Crystals of two elements: shear modulus, elastic constant C12 and elastic constant C44

For 14 crystals of two elements, the shear modulus, elastic constant C12 and elastic constant C44 were calculated with EAM using LAMMPS, and the results are collected in the table below.

| crystal | shear modulus (GPa) | C12 (GPa) | C44 (GPa) |
|---|---|---|---|
| AuPd (P4/mmm) | 37.7 | 130.67 | 56.1 |
| CuAg (P4/mmm) | 46.1 | 71.16 | 57.5 |
| TaPd8 (I4/mmm) | 33.0 | 108.05 | 73.0 |
| Co2Au3 (R-3m) | 43.9 | 148.85 | 40.0 |
| FePt5 (P-3m1) | 65.5 | 223.76 | 58.2 |
| Cu3Ag2 (R-3m) | 31.0 | 85.65 | 31.8 |
| TaW7 (Pm-3) | 136.1 | 152.38 | 109.2 |
| CoCu8 (I4/mmm) | 50.9 | 63.11 | 79.7 |
| Au3Pd (P-6m2) | 32.3 | 158.48 | 25.4 |
| Ta5Co11 (P4mm) | 78.4 | 207.52 | 115.6 |
| FeCo4 (I4/mmm) | 52.7 | 73.85 | 99.9 |
| Ag6Au (R-3) | 32.1 | 82.77 | 27.5 |
| Ni3Pd (Cu3Au type) | 62.6 | 133.63 | 92.0 |
| Ti2Ta (P3m1) | 42.4 | 101.06 | 37.1 |

In terms of shear modulus, TaW7 (136.1 GPa) and Cu3Ag2 (31.0 GPa) mark the two ends of the range. As a rule, though not without exceptions, the crystals with a higher elastic constant C44 are also those with a higher shear modulus. TaPd8 and Co2Au3 illustrate an exception: the elastic constant C44 of TaPd8 (73.0 GPa) is higher than that of Co2Au3 (40.0 GPa), but the shear modulus of TaPd8 (33.0 GPa) is lower than that of Co2Au3 (43.9 GPa). Among the crystals that contain tantalum, 4 in all, the mean shear modulus comes to 72.5 GPa, whereas the other entries give a mean of 45.5 GPa.